The following band gap and density of 10 crystals of three elements were calculated with SIESTA 5.4.2 at the optB88-vdW level.

| crystal | band gap (eV) | density (g/cm³) |
|---|---|---|
| In4Ni3Sn (P4mm) | 0.0 | 8.224 |
| ScVSi2 (Pmn2_1) | 0.0 | 4.030 |
| Pd4Si3Ge (P2_1) | 0.0 | 7.638 |
| CaSnO3 (cubic perovskite) | 0.9 | 5.058 |
| ScRhTe (half-Heusler) | 0.4 | 7.155 |
| ZnCdSe2 (P3m1) | 0.6 | 5.153 |
| Si3Ge3N8 (Imm2) | 1.9 | 5.157 |
| BPO4 (P3_121) | 7.2 | 3.083 |
| La2Ag3Pt3 (Amm2) | 0.0 | 11.529 |
| PdPtSe2 (R3m) | 0.0 | 9.275 |

A higher density generally goes with a smaller band gap across these crystals. ScRhTe and ScVSi2 go against this tendency: ScRhTe has the higher density (7.155 g/cm³ against 4.030 g/cm³), yet its band gap is larger (0.4 eV against 0.0 eV).